**Computed Poisson's ratio, elastic constant C11, elastic constant C12 and formation energy of crystals that contain hafnium**

Here we gather the calculated Poisson's ratio, elastic constant C11, elastic constant C12 and formation energy of 12 crystals that contain hafnium. Every value was obtained with SevenNet-l3i5 using SevenNet.

| crystal | structure | Poisson's ratio | C11 (GPa) | C12 (GPa) | formation energy (eV/atom) |
|---|---|---|---|---|---|
| HfVNiSi2 | I-4m2 | 0.36 | 188.9 | 157 | -0.596 |
| Zr4HfN5 | R-3m | 0.29 | 406.5 | 160 | -1.739 |
| HfCrN2 | P-6 | 0.40 | 249.3 | 202 | -0.944 |
| HfWN2 | P-6m2 | 0.37 | 495.5 | 319 | -0.787 |
| Hf5CN4 | R-3m | 0.29 | 421.0 | 174 | -1.666 |
| Ba2SrHf3O9 | P4/mmm | 0.25 | 317.1 | 82 | -3.377 |
| ZrHfGe2O8 | I-4m2 | 0.31 | 344.6 | 75 | -2.547 |
| HfPbO3 | cubic perovskite | 0.29 | 314.2 | 91 | -2.547 |
| HfSi2SnO8 | I-4m2 | 0.30 | 367.2 | 60 | -2.622 |
| ZrHfPb2O6 | P4/mmm | 0.29 | 257.3 | 133 | -2.463 |
| Ba2HfTiO6 | Fm-3m | 0.25 | 282.6 | 98 | -3.229 |
| Ba2HfNbO6 | P4/mmm | 0.28 | 299.4 | 94 | -3.055 |

The formation energy ranges from -3.377 eV/atom for Ba2SrHf3O9 up to -0.596 eV/atom for HfVNiSi2, so these two crystals mark the lowest and the highest formation energy in the table. The table suggests that the Poisson's ratio follows the formation energy in the same direction, so that a higher formation energy generally goes along with a higher Poisson's ratio. Compare Hf5CN4 with ZrHfGe2O8: Hf5CN4 has the higher formation energy, -1.666 eV/atom against -2.547 eV/atom, while its Poisson's ratio of 0.29 is lower than the 0.31 of ZrHfGe2O8. The same reversal appears when Zr4HfN5 is compared with HfSi2SnO8. The formation energy of Zr4HfN5, -1.739 eV/atom, is higher than that of HfSi2SnO8, -2.622 eV/atom, whereas the Poisson's ratio of Zr4HfN5 is lower, at 0.29 against 0.30. The 7 crystals that contain oxygen have a mean formation energy of -2.834 eV/atom, compared with -1.146 eV/atom for the remaining ones. It should be kept in mind that such calculations say nothing about whether every one of these crystals can be made. Some of them are known only on paper.